For 6 crystals that contain cobalt, the degree of spin polarisation near the Fermi level, density and mean nearest-neighbour distance were calculated with PW91 using VASP, and the results are collected in the table below.

```json
[
  {"crystal": "MgCo4Ge", "structure": "P-6m2", "degree of spin polarisation (%)": 59.9, "density (g/cm³)": 7.61, "mean nearest-neighbour distance (Å)": 2.402},
  {"crystal": "TaCo6SiGe", "structure": "P-6", "degree of spin polarisation (%)": 33.5, "density (g/cm³)": 9.80, "mean nearest-neighbour distance (Å)": 2.408},
  {"crystal": "Co3Pd", "structure": "P4/mmm", "degree of spin polarisation (%)": 73.1, "density (g/cm³)": 9.71, "mean nearest-neighbour distance (Å)": 2.499},
  {"crystal": "TiAlCo2", "structure": "P4/mmm", "degree of spin polarisation (%)": 23.5, "density (g/cm³)": 6.47, "mean nearest-neighbour distance (Å)": 2.523},
  {"crystal": "AlCo2Mo", "structure": "P4/mmm", "degree of spin polarisation (%)": 10.8, "density (g/cm³)": 7.93, "mean nearest-neighbour distance (Å)": 2.546},
  {"crystal": "TaAlCo2", "structure": "P4/mmm", "degree of spin polarisation (%)": 3.3, "density (g/cm³)": 10.22, "mean nearest-neighbour distance (Å)": 2.581}
]
```

There is a general tendency for the mean nearest-neighbour distance to fall as the degree of spin polarisation near the Fermi level rises: a higher degree of spin polarisation near the Fermi level mostly goes with a smaller mean nearest-neighbour distance. Co3Pd and MgCo4Ge go against this tendency. The degree of spin polarisation near the Fermi level is higher for Co3Pd (73.1 %) than for MgCo4Ge (59.9 %), whereas the mean nearest-neighbour distance of Co3Pd, 2.499 Å, is larger than that of MgCo4Ge, 2.402 Å. Averaged over the 3 crystals that contain aluminium, the degree of spin polarisation near the Fermi level is 12.5 %. The remaining crystals average 55.5 %.